For 9 point defects in crystals that contain aluminium we now have density of states near the Fermi level, change in volume per atom and substitution energy, calculated at the PBE level in the unnamed code. They are all in the table.

```
crystal,crystal structure,defect,DOS within 0.4 eV of the Fermi level (states/eV per atom),change in volume (%),substitution energy (eV)
HfAl2,P6_3/mmc,"Ta-doped, cell of 36 atoms",0.361,-0.81,0.75
AlIn4Sb3N2,R3m,"Se-doped, cell of 30 atoms",0.222,-0.59,-1.33
TiTaAl8,P2/m,"B-doped, cell of 40 atoms",0.531,-0.51,1.53
Al10WMo,P312,"Ge-doped, cell of 48 atoms",0.209,0.08,0.57
AlGaPN,R3m,"Si-doped, cell of 28 atoms",0.178,0.11,2.12
Zn2Al5,C2/m,"Ga-doped, +1.5% biaxial strain in the (001) plane, cell of 35 atoms",0.371,0.17,-0.02
Li5Al4,C2/m,"Pb-doped, cell of 72 atoms",0.164,1.04,0.12
Al13Os4,C2/m,"Cd-doped, cell of 34 atoms",0.295,1.29,1.64
Al2NiRu,Heusler,"Au-doped, cell of 32 atoms",0.412,1.84,1.09
```

Of all crystals in the table, B-doped TiTaAl8 has the highest density of states near the Fermi level (0.531 states/eV per atom) and Pb-doped Li5Al4 the lowest density of states near the Fermi level (0.164 states/eV per atom). In this table, substitution energy and density of states near the Fermi level don't show any clear relation. The defects are neutral, and their energies are for atoms exchanged with the pure elements.